**Computed Fermi velocity and density of states near the Fermi level across crystals of space group P-6m2**

Here we look at 10 crystals of space group P-6m2. Their Fermi velocity and density of states near the Fermi level were calculated in Elk 10.4.9 with PBE, and the table below shows the results. The structures entering these calculations come from an earlier relaxation with PBEsol. Keep in mind that the mean atomic mass needs no calculation at all: the formula alone determines it.

```
crystal  mean atomic mass (u)  mean Fermi velocity (×10⁵ m/s)  DOS within 0.2 eV of the Fermi level (states/eV per atom)
ZrNbN2                  53.04                             4.3                                                       0.38
TiMoN2                  42.96                             2.1                                                       0.33
TaInS2                  89.97                             5.1                                                       0.31
Mo2SiC                  58.00                             4.3                                                       0.39
Co2GeP                  55.37                             5.1                                                       0.58
ZrTiN2                  41.78                             4.2                                                       0.27
W2SiGe                 117.10                             4.7                                                       0.32
LaGaIn                 107.82                             4.9                                                       0.56
Be3Al                   13.50                             8.3                                                       0.32
ZrWC2                   74.77                             3.1                                                       0.63
```

For this set of crystals, the Fermi velocity neither rises nor falls in any recognisable way with the density of states near the Fermi level. A mean Fermi velocity of 3.5 ×10⁵ m/s is found for the 3 crystals that contain nitrogen, against 5.1 ×10⁵ m/s for all the others.